The following table covers 17 crystals that contain fluorine. The volume per atom, band gap and effective electron mass given there were calculated in VASP 6.6.1 with PBEsol.

| crystal | structure | volume per atom (Å³) | band gap (eV) | electron mass (mₑ) |
|---|---|---|---|---|
| ZnCd2Br4F2 | I4/mmm | 29.338 | 1.7 | 0.3 |
| Ba2HI2F | P2_1/m | 27.539 | 3.2 | 0.6 |
| K3SeF | Pm-3m | 26.115 | 2.3 | 0.3 |
| BaCaBr2F2 | R3m | 25.831 | 4.7 | 0.4 |
| CsTlF3 | Fm-3m | 21.580 | 1.9 | 0.6 |
| Rb2KBiF6 | Fm-3m | 21.314 | 4.7 | 2.6 |
| Cs2NiF6 | Fm-3m | 19.103 | 1.6 | 4.4 |
| Pb2OF2 | P4_2/nmc | 18.966 | 2.7 | 0.5 |
| KInAg2F6 | Fm-3m | 17.567 | 2.2 | 0.5 |
| BaCdF4 | P4/mmm | 15.962 | 3.9 | 0.5 |
| RbY2AgF8 | P2_1/m | 15.499 | 2.7 | 0.9 |
| CdPbF4 | P4/mmm | 14.926 | 2.9 | 0.5 |
| Cd2HgF6 | Immm | 13.472 | 1.8 | 0.3 |
| MgZnCd2F8 | Immm | 13.277 | 3.3 | 0.5 |
| SrZnF4 | P4/mmm | 13.060 | 3.9 | 0.5 |
| Mg3ZnF8 | Cmmm | 11.089 | 5.4 | 0.5 |
| LiInH2F2 | R3m | 10.947 | 2.0 | 0.5 |

I see no clear relation between the volume per atom and the band gap in this table. The 3 crystals that contain barium have a mean band gap of 3.9 eV, the others one of 2.8 eV. Although the volume per atom of Mg3ZnF8 and that of LiInH2F2 are almost equal, at 11.089 Å³ and 10.947 Å³, their band gap differs clearly: 5.4 eV against 2.0 eV. In the table, Mg3ZnF8 has the largest band gap and Cs2NiF6 the smallest band gap, with values of 5.4 eV and 1.6 eV respectively.

Please bear in mind that some of these crystals exist only on paper, and calculations of this kind cannot show whether all of them can be made.